Calculated with r2SCAN in the unnamed plane-wave code, the elastic constant C12 and band gap of 10 crystals of space group P-3m1 that contain oxygen are summarized in the following table.

```
crystal       C12 (GPa)  band gap (eV)
LaLuAl2O6         132.6            3.9
Gd2O3             143.6            4.1
LaScAl2O6         129.2            4.0
ScInCu2O4          77.2            1.1
BaSr2MgGe2O8       60.2            4.7
Hf2CO             114.2            0.0
ScAlAg2O4          84.5            2.0
AlGa2InO6         205.9            2.9
Ba3ZrSn2O9         93.5            3.5
CsScMo2O8          37.8            4.1
```

At 205.9 GPa, the elastic constant C12 of AlGa2InO6 is the highest in the table. That of CsScMo2O8, 37.8 GPa, is the lowest. The elastic constant C12 and the band gap do not appear to be related in any systematic way here. Separating the 4 crystals that contain aluminium from the rest gives mean elastic constants C12 of 138.1 GPa and 87.8 GPa, respectively. Whether each of these crystals can actually be made is not established by such calculations. Some are known only on paper.